The table below lists the effective hole mass, effective electron mass, energy above the bulk and minimum direct gap of 11 sheets that contain sulfur, as calculated with r2SCAN+D3(BJ) in GPAW 26.7.0.

| crystal | form | hole mass (mₑ) | electron mass (mₑ) | energy above the bulk (J/m²) | minimum direct gap (eV) |
|---|---|---|---|---|---|
| GaSb3Te2SeS3 | single layer | 0.751 | 0.4 | 0.31 | 0.74 |
| SnSeS | 5 layers | 0.430 | 0.4 | 0.32 | 0.87 |
| Mo2TeSe2S | 2 layers | 1.843 | 0.6 | 0.42 | 1.43 |
| MoTeS | single layer | 4.709 | 0.6 | 0.55 | 1.51 |
| ZrSeS | 2 layers | 0.240 | 0.5 | 0.36 | 1.54 |
| MoS2 | 2 layers | 1.040 | 0.4 | 0.46 | 1.74 |
| WMo3S8 | 2 layers | 1.047 | 0.4 | 0.46 | 1.75 |
| PtSnS4 | single layer | 0.470 | 0.5 | 0.32 | 1.97 |
| Ga2In2Se3S | single layer | 3.693 | 0.2 | 0.26 | 2.30 |
| SiS2 | 3 layers | 0.626 | 0.3 | 0.30 | 2.41 |
| GaInS3 | 2 layers | 1.614 | 0.3 | 0.29 | 2.58 |

The effective electron masses roughly follow the energies above the bulk, with the larger effective electron masses found mostly among the crystals of higher energy above the bulk. This does not hold for MoS2 compared with PtSnS4. With a higher energy above the bulk, 0.46 J/m² versus 0.32 J/m², MoS2 nonetheless has a smaller effective electron mass, 0.4 mₑ versus 0.5 mₑ. The 4 crystals that contain molybdenum have a mean energy above the bulk of 0.47 J/m², against 0.31 J/m² for the rest.